# Selenium vacancies in crystals that contain selenium, calculated defect formation energy and gap between filled and empty levels

The table lists the defect formation energy and gap between filled and empty levels of 9 selenium vacancies in crystals that contain selenium, calculated with PBEsol in Quantum ESPRESSO 7.5.

| crystal | crystal structure | defect | defect formation energy (eV) | gap between filled and empty levels (eV) |
|---|---|---|---|---|
| CsAsSe2 | P2_1/c | Se vacancy (site 4 of 4), cell of 31 atoms | 1.0 | 0.94 |
| Hg4Te3Se | P-43m | Se vacancy, cell of 31 atoms | 1.3 | 0.02 |
| Sb2TeSeS | – | Se vacancy, sheet, cell of 34 atoms | 1.8 | 0.15 |
| InTlSe2 | I4/mcm | Se vacancy, cell of 31 atoms | 2.0 | 0.48 |
| CdPbSeS | R3m | Se vacancy, cell of 27 atoms | 2.0 | 0.39 |
| Pb5TeSe4 | R-3m | Se vacancy (site 1 of 2), cell of 29 atoms | 2.2 | 0.20 |
| Cd4TeSe3 | P-43m | Se vacancy, cell of 31 atoms | 2.5 | 1.03 |
| Cd2SeS | P-4m2 | Se vacancy, +1.5% biaxial strain in the (001) plane, cell of 31 atoms | 2.8 | 1.41 |
| MgZn3CdSe5 | Imm2 | Se vacancy (site 2 of 5), cell of 29 atoms | 3.4 | 1.33 |

The gap between filled and empty levels and the defect formation energy tend to increase together across the table. The Se vacancy in CsAsSe2 departs from this tendency: its gap between filled and empty levels is larger than that of the Se vacancy in Pb5TeSe4 (0.94 eV against 0.20 eV), yet its defect formation energy is lower (1.0 eV against 2.2 eV). The pure elements serve as the reference for exchanged atoms in the defect energies, all defects being neutral.